Calculated density of states near the Fermi level and surface energy for films that contain platinum

Below are the density of states near the Fermi level and surface energy of 11 films that contain platinum. None of these numbers are measured. They come from PBEsol calculations done in the unnamed plane-wave code.

\begin{tabular}{lrrrr}
\hline
crystal & crystal structure & film & DOS within 0.2 eV of the Fermi level (states/eV per atom) & surface energy (J/m²) \\
\hline
PdPt(101) & P4/mmm & 13.5 Å & 1.93 & 1.8 \\
Pt4Os(10-11) & R-3m & 4.8 Å & 1.29 & 2.2 \\
Ta8Pt(100) & I4/mmm & 9.6 Å & 1.09 & 3.4 \\
Al5Co4Pt(110) & P4/mmm & 7.9 Å & 0.68 & 2.3 \\
SrZnGaPt(11-20) & R3m & 10.9 Å & 0.54 & 1.0 \\
Pt2Si(10-10) & P-62m & 5.6 Å & 0.40 & 1.9 \\
YPt2Ge2(110) & P4/nmm & 4.2 Å & 0.39 & 1.2 \\
NiPtGe2(010) & P2\_1/c & 14.8 Å & 0.39 & 1.4 \\
Al2NiPt(100) & I4/mmm & 8.3 Å & 0.37 & 1.5 \\
ZnCuAgPt(110) & Pmm2 & 8.9 Å & 0.36 & 1.3 \\
PtTeSe(11-20) & P3m1 & 9.8 Å & 0.30 & 0.9 \\
\hline
\end{tabular}

Looking at the surface energy, the range runs from 0.9 J/m² for PtTeSe(11-20) up to 3.4 J/m² for Ta8Pt(100). If you compare densities of states near the Fermi level and surface energies, the crystals with the higher densities of states near the Fermi level mostly also have the higher surface energies. SrZnGaPt(11-20) and Al2NiPt(100) are a case where the trend breaks. Although SrZnGaPt(11-20) has the higher density of states near the Fermi level, at 0.54 states/eV per atom versus 0.37 states/eV per atom, its surface energy is lower, at 1.0 J/m² versus 1.5 J/m².